### Point defects in crystals that contain carbon: calculated maximum shift of a host atom and defect formation energy

We calculated the maximum shift of a host atom and defect formation energy of 7 point defects in crystals that contain carbon with PET-OMAD-S in UPET, and the table collects the results.

```
crystal    crystal structure                                      defect  max. shift of a host atom (Å)  defect formation energy (eV)
TiTaC                   Imma           Ta interstitial, cell of 25 atoms                           0.67                         7.730
MoSiC2                 P-4m2                 C vacancy, cell of 31 atoms                           0.29                         0.631
Ti6CN5                  Cmmm  Ti vacancy (site 4 of 4), cell of 23 atoms                           0.10                         4.982
Hf2Ti2C3N               R-3m                 N vacancy, cell of 31 atoms                           0.09                         3.207
Ti2GaC              P6_3/mmc                Ga vacancy, cell of 31 atoms                           0.04                         2.576
TiTaNbC3                I4mm         Ti-on-Ta antisite, cell of 30 atoms                           0.02                        -0.573
ZrHfC2                  R-3m         Zr-on-Hf antisite, cell of 28 atoms                           0.01                         0.156
```

Crystals with a larger maximum shift of a host atom mostly have a higher defect formation energy as well. The tendency does not hold for the C vacancy in MoSiC2 and the N vacancy in Hf2Ti2C3N. Although the C vacancy in MoSiC2 has the larger maximum shift of a host atom, 0.29 Å compared with 0.09 Å, its defect formation energy of 0.631 eV is lower than the 3.207 eV of the N vacancy in Hf2Ti2C3N.